This table collects calculated density of states near the Fermi level and maximum atomic spin moment for 7 films with (001) faces. The calculations used vdW-DF-C09 and were carried out in SIESTA. Before the present calculations, each structure was relaxed with PBEsol.

| crystal | crystal structure | film | DOS within 0.2 eV of the Fermi level (states/eV per atom) | max. spin moment of an atom (μB) |
|---|---|---|---|---|
| MnB(001) | Pnma | 6.1 Å | 0.8 | 2.28 |
| NiAu(001) | C2/m | 12.9 Å | 1.3 | 0.52 |
| Co4Ru(001) | C2/m | 10.5 Å | 1.6 | 1.56 |
| FeNi(001) | C2/m | 8.5 Å | 0.9 | 2.95 |
| FeMoSi2(001) | P2_1 | 4.7 Å | 0.9 | 1.77 |
| Fe(001) | fcc | 10.2 Å | 1.3 | 2.67 |
| MnO(001) | rock salt | 17.4 Å | 0.5 | 4.41 |

At 1.6 states/eV per atom, the density of states near the Fermi level of Co4Ru(001) is the highest in the set. The density of states near the Fermi level of MnO(001), 0.5 states/eV per atom, is the lowest. As a rule, the density of states near the Fermi level falls as the maximum atomic spin moment rises, although individual crystals deviate. One exception is Fe(001) compared with FeMoSi2(001). Its maximum atomic spin moment of 2.67 μB exceeds the 1.77 μB of FeMoSi2(001), while its density of states near the Fermi level of 1.3 states/eV per atom is higher than the 0.9 states/eV per atom of FeMoSi2(001).